Crystals that contain aluminium and their mean nearest-neighbour distance and density

We calculated the mean nearest-neighbour distance and density of 12 crystals that contain aluminium with SevenNet-l3i5, using SevenNet, and the results are listed below. Unlike the other columns, the mean atomic mass is taken from the formula and not from the calculations.

| crystal | structure | mean nearest-neighbour distance (Å) | mean atomic mass (u) | density (g/cm³) |
|---|---|---|---|---|
| AlGa3O6 | R3 | 1.92 | 33 | 5.677 |
| ScAl2GaN4 | Cm | 1.93 | 28 | 3.923 |
| Li2AlNiO4 | C2/m | 1.93 | 20 | 4.024 |
| ZrHfAl4C5 | R3m | 2.09 | 40 | 5.476 |
| Sc3Al2InN6 | Pmm2 | 2.14 | 32 | 4.927 |
| Al2GaBP4 | Cm | 2.15 | 32 | 2.976 |
| ZrHfAlN3 | P3m1 | 2.15 | 56 | 8.589 |
| NaLiAl2S4 | P3m1 | 2.29 | 27 | 1.971 |
| Al6Sb3As2P | Cm | 2.50 | 59 | 3.702 |
| Al3CoRu2 | P-3m1 | 2.55 | 57 | 7.322 |
| AlGaIn4As5P | Cm | 2.56 | 80 | 4.919 |
| Al5GaSb3As3 | Pm | 2.56 | 66 | 4.054 |

On the whole, a larger mean nearest-neighbour distance goes with a higher mean atomic mass in this table. Expect some exceptions. The tendency does not hold for NaLiAl2S4 and AlGa3O6. The mean nearest-neighbour distance of NaLiAl2S4 is 2.29 Å and that of AlGa3O6 is 1.92 Å, but the mean atomic mass of NaLiAl2S4 (27 u) is lower than that of AlGa3O6 (33 u).

A calculated crystal is not always one that can be made. Some of the crystals here exist only on paper, and calculations like these cannot settle the question.